We calculate the density of states near the Fermi level and change in volume per atom of 8 point defects in crystals that contain zirconium with PBE in VASP 6.6.1, and the following table reports the results.

```
crystal     crystal structure                                            defect  DOS within 0.4 eV of the Fermi level (states/eV per atom)  change in volume (%)
ZrHfCo4Si4             P4/mmm                                            25% Al                                                       0.41                   4.0
Zr2CN                   P-3m1                         P-doped, cell of 36 atoms                                                       0.27                   2.1
Zr6CuBi2                P-62m                                          16.7% Hf                                                       0.80                  -0.5
ZrNb3Si2C6               P3m1                                           4.17% N                                                       0.30                  -0.5
ZrHf4C5                  R-3m                                           8.33% W                                                       0.19                  -1.5
ZrSi                     Pnma  25% Nb, −0.75% biaxial strain in the (010) plane                                                       0.40                  -1.9
ZrHf5N6                 P-6m2                                             20% W                                                       0.35                  -2.3
ZrTi2O                   Cmmm                                             25% W                                                       0.80                  -4.1
```

The density of states near the Fermi level does not follow the change in volume per atom in any evident way here. A mean density of states near the Fermi level of 0.25 states/eV per atom characterizes the 3 crystals that contain carbon, compared with 0.55 states/eV per atom for the others.